**Crystals that contain iridium: calculated Poisson's ratio, elastic constant C12, volume per atom and elastic constant C13**

Listed below are the Poisson's ratio, elastic constant C12, volume per atom and elastic constant C13 of 11 crystals that contain iridium. All values were calculated at the PET-OMat-S level, with UPET 0.3.1 used throughout.

| crystal | Poisson's ratio | C12 (GPa) | volume per atom (Å³) | C13 (GPa) |
|---|---|---|---|---|
| LiIrS2 (P-3m1) | 0.2818 | 64 | 16.1 | 38.88 |
| Mn2PdIr (P4/mmm) | 0.3046 | 116 | 14.7 | 116.04 |
| Al6PtRh4Ir (P4/mmm) | 0.3574 | 121 | 13.8 | 182.86 |
| Al6CoPtIr4 (P4/mmm) | 0.3082 | 123 | 13.6 | 172.59 |
| Al3CoPtIr (P4mm) | 0.3618 | 130 | 13.4 | 181.21 |
| NiPd2IrGe2 (P-4m2) | 0.3829 | 132 | 14.9 | 130.73 |
| AlCuIr2 (P3m1) | 0.2925 | 138 | 13.9 | 117.46 |
| AlCoIr2 (P3m1) | 0.2593 | 147 | 13.5 | 106.73 |
| Ni2AgIr3 (P3m1) | 0.3295 | 173 | 14.0 | 133.49 |
| NiAgIr2 (P4/mmm) | 0.3386 | 197 | 14.3 | 180.30 |
| PdIr4Si (P-6m2) | 0.4393 | 335 | 14.5 | 151.90 |

The Poisson's ratio and the elastic constant C13 are found to rise together in most cases. A departure from this tendency is seen for NiPd2IrGe2 and Al6CoPtIr4. Although the Poisson's ratio of NiPd2IrGe2 (0.3829) is higher than that of Al6CoPtIr4 (0.3082), its elastic constant C13 is lower, at 130.73 GPa against 172.59 GPa.